# Computed density, minimum direct gap and effective electron mass of crystals of space group R3m

We ran HSE06 calculations in VASP on 8 crystals of space group R3m, and the table shows the resulting density, minimum direct gap and effective electron mass. The mean atomic mass is not a result of the calculations but follows directly from the chemical formula.

```json
[
  {"crystal": "InCdAsTe", "density (g/cm³)": 5.7, "minimum direct gap (eV)": 0.379, "electron mass (mₑ)": 0.032, "mean atomic mass (u)": 107.44},
  {"crystal": "BaScNbSnO6", "density (g/cm³)": 5.9, "minimum direct gap (eV)": 3.320, "electron mass (mₑ)": 0.874, "mean atomic mass (u)": 48.99},
  {"crystal": "MgCdO2", "density (g/cm³)": 5.0, "minimum direct gap (eV)": 2.180, "electron mass (mₑ)": 0.282, "mean atomic mass (u)": 42.18},
  {"crystal": "CsNO3", "density (g/cm³)": 3.0, "minimum direct gap (eV)": 5.274, "electron mass (mₑ)": 2.128, "mean atomic mass (u)": 38.98},
  {"crystal": "InBN2", "density (g/cm³)": 6.1, "minimum direct gap (eV)": 2.051, "electron mass (mₑ)": 0.240, "mean atomic mass (u)": 38.41},
  {"crystal": "KNbO3", "density (g/cm³)": 4.6, "minimum direct gap (eV)": 4.887, "electron mass (mₑ)": 0.819, "mean atomic mass (u)": 36.00},
  {"crystal": "GaBN2", "density (g/cm³)": 5.3, "minimum direct gap (eV)": 4.860, "electron mass (mₑ)": 0.415, "mean atomic mass (u)": 27.14},
  {"crystal": "AlBN2", "density (g/cm³)": 3.4, "minimum direct gap (eV)": 5.379, "electron mass (mₑ)": 0.404, "mean atomic mass (u)": 16.45}
]
```

- As a rule of thumb for this table, a higher density goes along with a smaller minimum direct gap, though not in every case.
- BaScNbSnO6 and InCdAsTe break the pattern: BaScNbSnO6 has the higher density of the two (5.9 g/cm³ versus 5.7 g/cm³), and still its minimum direct gap (3.320 eV) is larger than that of InCdAsTe (0.379 eV).
- Of all the crystals in the table, InBN2 has the highest density at 6.1 g/cm³, while CsNO3 has the lowest at 3.0 g/cm³.
- A clean trend appears in the series AlBN2 3.4 g/cm³, GaBN2 5.3 g/cm³, InBN2 6.1 g/cm³: as one element is exchanged for the next one down its group, the density goes up at each step.